### Defect formation energy and outward shift of the neighbours of oxygen vacancies in crystals that contain oxygen

We begin with a table of 8 oxygen vacancies in crystals that contain oxygen and their defect formation energy and outward shift of the neighbours. The values come from calculations with PBE, carried out in the unnamed code.

| crystal | crystal structure | defect | defect formation energy (eV) | mean outward shift of neighbours (Å) |
|---|---|---|---|---|
| ZrTi3O8 | C222 | O vacancy (site 2 of 3), cell of 35 atoms | 5.21 | 0.25 |
| Ba2TaAlO6 | P4/mmm | O vacancy (next to 1 Al and 1 Ta), cell of 39 atoms | 5.67 | 0.19 |
| Ba2SrTi3O9 | Pmm2 | O vacancy (site 5 of 6), cell of 29 atoms | 5.43 | 0.11 |
| Ag2O3 | Fdd2 | O vacancy (3-fold site), cell of 29 atoms | 1.09 | 0.08 |
| SrTiO3 | I4/mcm | O vacancy (4-fold site), cell of 39 atoms | 5.11 | 0.08 |
| ScAlGa6O12 | P1 | O vacancy (site 11 of 12), cell of 39 atoms | 4.28 | -0.05 |
| Zr3NbO8 | Pmm2 | O vacancy (site 3 of 6), cell of 23 atoms | 5.00 | -0.14 |
| IrWO5 | Amm2 | O vacancy (next to 2 Ir and 1 W), cell of 27 atoms | 2.18 | -0.15 |

Crystals with a larger outward shift of the neighbours tend to have a higher defect formation energy as well. An exception is the O vacancy in Ag2O3. Its outward shift of the neighbours (0.08 Å) is larger than that of the O vacancy in Zr3NbO8 (-0.14 Å), while its defect formation energy (1.09 eV) is lower than that of the O vacancy in Zr3NbO8 (5.00 eV). The defect formation energy of the O vacancy in Ba2TaAlO6, 5.67 eV, is the highest in the table, while that of the O vacancy in Ag2O3, 1.09 eV, is the lowest.